Table of density and mean nearest-neighbour distance for crystals of the Cu3Au type

Calculated values (EAM, LAMMPS 22 Jul 2025) of the density and mean nearest-neighbour distance for 10 crystals of the Cu3Au type follow. No calculation lies behind the mean atomic mass. The formula fixes it.

```
crystal	density (g/cm³)	mean atomic mass (u)	mean nearest-neighbour distance (Å)
TaW3	17.3	183	2.9174
Au3Pd	17.7	174	2.8513
AgPt3	19.1	173	2.7720
CoAu3	17.4	162	2.7983
TaCo3	12.0	89	2.5934
Fe3W	12.0	88	2.5835
AlPd3	9.5	87	2.7780
FeCo3	8.6	58	2.5161
Ti3Al	4.1	43	2.8915
TiAl3	3.2	32	2.8641
```

Mean nearest-neighbour distance does not follow mean atomic mass in any clear way across these crystals. Mean nearest-neighbour distance ranges from 2.5161 Å for FeCo3 to 2.9174 Å for TaW3.